# Films that contain chlorine: electron affinity, ionisation energy and minimum direct gap

What follows is a table of 8 films that contain chlorine. For each, the electron affinity, ionisation energy and minimum direct gap come from calculations with PBE+D3(BJ), carried out in SIESTA.

```
crystal         crystal structure                    film  electron affinity (eV)  ionisation energy (eV)  minimum direct gap (eV)
Rb2KCl3(110)                    –  8 Å, Rb at the surface                     0.3                    5.01                     4.69
K3BrCl2(001)                 Immm                  13.8 Å                     0.7                    5.26                     4.53
KCl(110)                        –   8 Å, K at the surface                     0.7                    5.28                     4.54
CsGeBr2Cl(010)                 Cm                  12.0 Å                     3.6                    5.76                     2.20
KNa2Cl3(110)                    –  8 Å, Na at the surface                     2.3                    5.85                     3.51
Ag2BrCl(11-20)               R-3m                   3.9 Å                     4.2                    6.09                     1.90
RbLaCl4(11-20)               R-3m                   7.6 Å                     2.8                    6.59                     3.79
LiCl(001)               rock salt                  12.7 Å                     0.5                    6.96                     6.54
```

- The electron affinity ranges from 0.3 eV for Rb2KCl3(110) up to 4.2 eV for Ag2BrCl(11-20).
- As a rule of thumb, the electron affinity runs against the minimum direct gap here. A crystal whose minimum direct gap is larger mostly has an electron affinity that is smaller.
- Compare RbLaCl4(11-20) and KNa2Cl3(110): the minimum direct gap is larger for RbLaCl4(11-20) (3.79 eV, against 3.51 eV), while the electron affinity is larger (2.8 eV, against 2.3 eV).
- The 4 crystals that contain potassium have a mean electron affinity of 1.0 eV, while the rest average 2.8 eV.